The table below lists the effective electron mass and minimum direct gap of 6 crystals of space group P-3m1. All values were calculated with PW91 in FLEUR. The structures were not relaxed in these calculations. They had already been relaxed with PBEsol.

| crystal | electron mass (mₑ) | minimum direct gap (eV) |
|---|---|---|
| KTlCl2 | 0.448 | 3.688 |
| KTlBr2 | 0.383 | 3.192 |
| MgAl2C2 | 0.363 | 2.985 |
| KTlI2 | 0.357 | 2.903 |
| YInN2 | 0.310 | 1.075 |
| YGaN2 | 0.245 | 0.668 |

If the crystals are sorted by minimum direct gap, exactly the same order is obtained as when they are sorted by effective electron mass, without a single exception. The series KTlCl2 0.448 mₑ, KTlBr2 0.383 mₑ, KTlI2 0.357 mₑ shows what happens when one element is moved down its group of the periodic table: the effective electron mass decreases at every step. The 3 crystals that contain potassium have a mean effective electron mass of 0.396 mₑ. For the others, a mean of 0.306 mₑ is found.